For this exercise, 8 crystals with the half-Heusler structure were calculated with SevenNet-0 in SevenNet, and the table gives their density, lattice parameter a and formation energy.

```
crystal,density (g/cm³),a (Å),formation energy (eV/atom)
AlCuAu,9.220,5.92,-0.1401
CeSeO,6.317,6.28,-1.9112
ZrCoBi,9.733,6.26,-0.3964
CeTeO,6.248,6.71,-1.3141
CeSO,5.639,6.05,-2.2442
CoNiSi,6.403,5.33,-0.1056
PtReSb,14.263,6.16,0.4995
MgHgBi,8.325,7.02,-0.0614
```

Looking down the density column, the largest value belongs to PtReSb (14.263 g/cm³) and the smallest to CeSO (5.639 g/cm³). As a rule, the formation energy and the density rise together here, although the rule need not hold for every pair. A case that runs against it is CoNiSi, whose formation energy of -0.1056 eV/atom exceeds the -0.3964 eV/atom of ZrCoBi, while its density of 6.403 g/cm³ is lower than the value for ZrCoBi, 9.733 g/cm³.